Calculated lattice parameter a, formation energy and band gap for crystals of space group Amm2 that contain antimony

We calculated the lattice parameter a, formation energy and band gap of 7 crystals of space group Amm2 that contain antimony with LAK, using VASP 6.6.1. The results are listed below.

\begin{tabular}{lrrr}
\hline
crystal & a (Å) & formation energy (eV/atom) & band gap (eV) \\
\hline
Ca2AlSb & 4.26 & -0.585 & 0.00 \\
Ca2GaSb & 4.26 & -0.699 & 0.00 \\
Y3Sc3FeSb2 & 4.11 & -0.444 & 0.00 \\
AlGaIn2Sb3As & 4.48 & -0.312 & 0.19 \\
Al2In2Sb3As & 4.47 & -0.301 & 0.36 \\
SnPbSb2Cl2O4 & 5.47 & -1.556 & 2.51 \\
SnPbBiSbCl2O4 & 5.53 & -1.558 & 2.66 \\
\hline
\end{tabular}

Crystals with a larger lattice parameter a mostly have a larger band gap as well. AlGaIn2Sb3As and Al2In2Sb3As run counter to this tendency. The lattice parameter a of AlGaIn2Sb3As (4.48 Å) exceeds that of Al2In2Sb3As (4.47 Å), whereas the band gap of AlGaIn2Sb3As (0.19 eV) is smaller than that of Al2In2Sb3As (0.36 eV). SnPbBiSbCl2O4 has the largest lattice parameter a in the table, 5.53 Å, and Y3Sc3FeSb2 has the smallest lattice parameter a, 4.11 Å.